Listed here are 9 crystals that contain tungsten together with their band gaps. The calculations used HSE06 as implemented in the unnamed code. The crystal structures were relaxed beforehand with rVV10. Only the mean atomic mass is not calculated. It is fixed by the formula.

```
crystal     structure  band gap (eV)  mean atomic mass (u)
WSn3Se4S4       P-6m2            0.0                    82
ZrWTe2S2        P-6m2            0.0                    99
Re3WTe3Se5       P3m1            0.0                   127
WMo3Te3Se5       P3m1            0.5                   104
WMoSeS3          P3m1            0.9                    76
WMoO6            Amm2            1.1                    47
WMoTe4          P-6m2            1.1                   132
WMo3Te4Se4       Imm2            1.2                   108
WMo3S8          P-6m2            1.4                    61
```

The mean band gap is 1.0 eV among the 6 crystals that contain molybdenum and 0.0 eV among the others. In this table, band gap and mean atomic mass show no clear relation.